### Computed densities of states near the Fermi level for crystals of three elements

The following 6 crystals of three elements are shown with densities of states near the Fermi level. The calculations used AM05 and were run in Quantum ESPRESSO 7.5. The geometries come from an earlier relaxation with PBEsol. The mean atomic mass is not a calculated result. It follows from the formula.

| crystal | structure | DOS within 0.2 eV of the Fermi level (states/eV per atom) | mean atomic mass (u) |
|---|---|---|---|
| NiPdB2 | Pmn2_1 | 0.379 | 46.68 |
| Mn4Al5Co | P4/mmm | 0.478 | 41.36 |
| TiPdGe | P-62m | 0.483 | 75.64 |
| Hf2RuC | P6_3/mmc | 0.618 | 117.52 |
| Co3Cu3Pt2 | P4mm | 0.876 | 94.70 |
| Fe4Te3Se | P-6m2 | 0.972 | 85.64 |

A higher mean atomic mass goes with a higher density of states near the Fermi level in most cases here. This does not hold for Hf2RuC and Fe4Te3Se. Hf2RuC has the higher mean atomic mass of the two, 117.52 u against 85.64 u. Its density of states near the Fermi level of 0.618 states/eV per atom is lower than the 0.972 states/eV per atom of Fe4Te3Se. Of these crystals, Fe4Te3Se has the highest density of states near the Fermi level, at 0.972 states/eV per atom. NiPdB2 has the lowest density of states near the Fermi level, at 0.379 states/eV per atom.